Sheets that contain molybdenum: ionisation energy and electron affinity

This covers 6 sheets that contain molybdenum. For each one the table gives ionisation energy and electron affinity, calculated with HSE06@PBE in GPAW. The structures were relaxed first, with PBE+D3(BJ). These calculations used them as they were.

| crystal | form | ionisation energy (eV) | electron affinity (eV) |
|---|---|---|---|
| CdMoTeO6 | single layer | 8.947 | 4.318 |
| WMoS4 | 2 layers | 5.556 | 3.741 |
| MoS2 | 3 layers | 5.491 | 3.952 |
| MoSe2 | parallel, Se over Se | 5.354 | 3.555 |
| WMoSe4 | 3 layers | 5.050 | 3.582 |
| WMoTe4 | 3 layers | 4.706 | 3.514 |

If you sort by ionisation energy, the electron affinity mostly rises along with it. A higher ionisation energy tends to mean a larger electron affinity. It doesn't hold for every pair. WMoS4 has an ionisation energy of 5.556 eV and MoS2 one of 5.491 eV. Still, the electron affinity of WMoS4 (3.741 eV) is smaller than that of MoS2 (3.952 eV).